## Calculated transverse speed of sound and volume per atom of crystals of space group Amm2 that contain mercury

The following table gives the transverse speed of sound and volume per atom of 7 crystals of space group Amm2 that contain mercury, as calculated with MACE-MPA-0 in MACE. The mean atomic mass required no calculation of the crystal and was obtained from the formula alone.

```
crystal,transverse speed of sound (km/s),volume per atom (Å³),mean atomic mass (u)
ScZrAg5Hg,1.77,19.317,109.52
Mg2ZnHgO4,2.21,14.293,47.32
ScZrAgHg5,1.36,21.578,155.88
Cu4Hg2GeSnTe8,1.58,30.619,116.72
Cs2Y2Hg2Se5S,1.62,32.314,105.98
Cs2Y2Hg2SeS5,1.72,30.675,90.34
Cu4Hg2GeSnSe8,1.71,24.820,92.40
```

The transverse speed of sound ranged from 1.36 km/s for ScZrAgHg5 to 2.21 km/s for Mg2ZnHgO4. The mean atomic mass and the transverse speed of sound tended to move in opposite directions: where the mean atomic mass was higher, the transverse speed of sound was usually lower. An exception to this tendency was ScZrAg5Hg: its mean atomic mass was higher than that of Cu4Hg2GeSnSe8 (109.52 u against 92.40 u), yet its transverse speed of sound was higher (1.77 km/s against 1.71 km/s).